Crystals of space group I-4m2: band gaps

The table below gives the band gaps of 12 crystals of space group I-4m2, calculated with r2SCAN in GPAW. The structures used had previously been relaxed with PBEsol. The column of mean atomic mass follows directly from each formula rather than from the calculations.

```
crystal     mean atomic mass (u)  band gap (eV)
GaSb                        95.7            0.0
TaAlGa2                     86.8            0.0
RbMnTe2                     98.9            0.0
Ge5Sn                       80.3            0.0
ZrHfSe4                     97.6            0.2
SrLiGaP2                    45.2            1.0
GaIn2P3                     65.4            1.3
Al2GaSbAs2                  65.9            1.4
GeSnO4                      42.6            1.9
AlGa2P3                     43.2            1.9
LuTaO4                      70.0            3.1
YTaSiGeO8                   41.5            4.0
```

The mean atomic masses and band gaps broadly run in opposite directions: crystals with a higher mean atomic mass mostly show a smaller band gap. The tendency does not hold for LuTaO4 and SrLiGaP2. Here the crystal with the higher mean atomic mass, LuTaO4 (70.0 u against 45.2 u), has the larger band gap (3.1 eV against 1.0 eV). The 3 crystals that contain oxygen have a mean band gap of 3.0 eV, against 0.6 eV for the rest.